The table below lists the surface energy and band gap of 12 films with (110) faces that contain oxygen, as I calculated them with PBEsol in GPAW.

```
crystal,crystal structure,film,surface energy (J/m²),band gap (eV)
BaSrO2(110),P4/mmm,5.4 Å,0.36,1.743
ZrTiO4(110),C2/m,3.6 Å,0.60,3.685
CdO(110),zinc blende,9.0 Å,0.81,0.493
TiO2(110),rutile,9.7 Å,0.87,1.439
ZrHfO4(110),I4_1/a,3.6 Å,0.99,3.633
Zn2SiO4(110),I-42d,7.5 Å,1.01,2.352
TaCrO4(110),I4_1md,7.0 Å,1.36,0.748
CuPtO2(110),Pmna,9.9 Å,1.37,0.000
GeO2(110),I-42d,5.4 Å,1.51,2.268
Hf2TiC2O(110),I4/mmm,9.1 Å,1.54,0.000
ZnO(110),rock salt,10.6 Å,1.65,0.000
TaO2(110),I4_1/amd,7.1 Å,2.04,0.000
```

- Crystals with a higher surface energy mostly have a smaller band gap.
- The tendency does not hold for GeO2(110) and CdO(110). The surface energy of GeO2(110) is higher (1.51 J/m² against 0.81 J/m²), but its band gap (2.268 eV) is larger than that of CdO(110) (0.493 eV).
- In this table the highest surface energy belongs to TaO2(110), with 2.04 J/m², and the lowest surface energy to BaSrO2(110), with 0.36 J/m².